## Data set on point defects in crystals that contain cobalt, with change in volume per atom and distance to the site's neighbours

TPSS calculations in VASP gave the change in volume per atom and distance to the site's neighbours listed here for 6 point defects in crystals that contain cobalt.

| crystal | crystal structure | defect | change in volume (%) | mean distance to neighbours (Å) |
|---|---|---|---|---|
| FeCo | CsCl type | 12.5% Sc | 3.9 | 2.5392 |
| CoNi4Si10 | I4/mmm | 10% As | 3.3 | 2.6136 |
| TiCoSb | half-Heusler | Pb-doped, cell of 24 atoms | 0.9 | 2.5932 |
| Al3CoNiRu | P3m1 | 25% Pd | 0.7 | 2.5537 |
| Al4Co3Ir | P4/mmm | 16.7% Mn | 0.5 | 2.4554 |
| V6CoIr | Pm-3 | Ni-doped, cell of 32 atoms | 0.1 | 2.6284 |

The data gave no sign of a clear link between change in volume per atom and distance to the site's neighbours. In distance to the site's neighbours, the table spanned 2.4554 Å (Al4Co3Ir with 16.7% Mn) to 2.6284 Å (Ni-doped V6CoIr).